## The maximum shift of a host atom, density of states near the Fermi level and outward shift of the neighbours of point defects in crystals that contain tellurium

The table below lists the maximum shift of a host atom, density of states near the Fermi level and outward shift of the neighbours of 12 point defects in crystals that contain tellurium, all calculated with r2SCAN+D3(BJ) in VASP.

| crystal | crystal structure | defect | max. shift of a host atom (Å) | DOS within 0.4 eV of the Fermi level (states/eV per atom) | mean outward shift of neighbours (Å) |
|---|---|---|---|---|---|
| Sn2TeSe2S | Pm | S vacancy, cell of 23 atoms | 0.281 | 0.28 | 0.253 |
| Pt5Te2Se8 | P-3m1 | Se-on-Pt antisite (site 2 of 3), cell of 45 atoms | 0.145 | 0.28 | 0.141 |
| HfPtTe2Se2 | P3m1 | Hf vacancy, cell of 23 atoms | 0.365 | 0.30 | 0.100 |
| NiTeSe | P3m1 | Te vacancy, cell of 26 atoms | 0.106 | 0.52 | 0.097 |
| Sn2TeS3 | P3m1 | Te-on-Sn antisite (next to 6 S), cell of 24 atoms | 0.078 | 0.20 | 0.078 |
| TaMoTeS3 | P3m1 | Ta vacancy, cell of 23 atoms | 0.089 | 0.36 | 0.063 |
| ZrHfTe2Se2 | P-3m1 | Zr-on-Hf antisite, cell of 24 atoms | 0.021 | 0.22 | 0.021 |
| Pt5TeSe8S | P3m1 | Pt vacancy (site 5 of 5), cell of 44 atoms | 0.247 | 0.27 | 0.010 |
| Pt3TeSe4S | Cm | Te-on-Se antisite (site 4 of 4), cell of 27 atoms | 0.043 | 0.21 | 0.008 |
| Pt2TeSe2S | P3m1 | Pt vacancy (next to 6 Se), cell of 23 atoms | 0.451 | 0.30 | -0.005 |
| NbW3Te8 | Pm | Te vacancy (site 3 of 8), cell of 23 atoms | 0.220 | 0.38 | -0.022 |
| Mo2Te3Se | P2_1/m | Se vacancy, cell of 23 atoms | 0.163 | 0.37 | -0.034 |

I could not find a clear connection between the outward shift of the neighbours and the density of states near the Fermi level in these results. Looking at the outward shift of the neighbours, the two ends of the range are the S vacancy in Sn2TeSe2S at 0.253 Å and the Se vacancy in Mo2Te3Se at -0.034 Å.